## Data set: crystals of space group P6_3/mmc that contain carbon and their lattice parameter a and density

The table lists 7 crystals of space group P6_3/mmc that contain carbon together with their lattice parameter a and density. All values were calculated with SCAN in VASP.

| crystal | a (Å) | density (g/cm³) |
|---|---|---|
| C | 2.5006 | 3.5 |
| Nb2SnC | 3.2596 | 8.4 |
| Hf2SnC | 3.3104 | 11.9 |
| Zr2CS | 3.4218 | 6.1 |
| TiC | 3.6037 | 4.1 |
| TaC | 3.6877 | 12.4 |
| ZrC | 3.8819 | 5.6 |

The lattice parameter a ranges from 2.5006 Å for C to 3.8819 Å for ZrC. So ZrC has the largest value, and C has the smallest. Plotting the lattice parameter a against the density would give a scattered picture. In this table the two show no clear connection.